# The density, shear modulus and volume per atom of crystals of space group P2/m as calculated

This table holds calculated density, shear modulus and volume per atom for 13 crystals of space group P2/m. I ran the calculations in MACE at the MACE-MPA-0 level.

| crystal | density (g/cm³) | shear modulus (GPa) | volume per atom (Å³) |
|---|---|---|---|
| Ni2AgAu | 12.007 | 50 | 14.6 |
| CoHgPt2O4 | 11.560 | 43 | 12.8 |
| RhIr3O8 | 10.098 | 76 | 11.1 |
| Cu2PdPtO4 | 8.924 | 29 | 11.5 |
| ZrHfTi2N4 | 8.033 | 127 | 10.9 |
| AlCu5 | 7.706 | 43 | 12.4 |
| GaCd4AgO6 | 7.630 | 23 | 13.1 |
| HfMoTe2Se2 | 7.349 | 18 | 25.9 |
| ZrTiCr2N4 | 6.406 | 94 | 9.7 |
| CaTiCd4Sb4 | 6.273 | 12 | 27.1 |
| ScAl5In2N8 | 5.404 | 129 | 10.0 |
| Sc5InN6 | 5.013 | 139 | 11.7 |
| GaInB2N4 | 4.657 | 47 | 11.7 |

The shear modulus and the volume per atom tend to move in opposite directions, with some exceptions. One deviation concerns Ni2AgAu and Cu2PdPtO4: with 50 GPa against 29 GPa, Ni2AgAu has the higher shear modulus, yet its volume per atom, 14.6 Å³, is larger than the 11.5 Å³ of Cu2PdPtO4. Separating out the 5 crystals that contain nitrogen gives a mean shear modulus of 107 GPa for them and 37 GPa for the rest.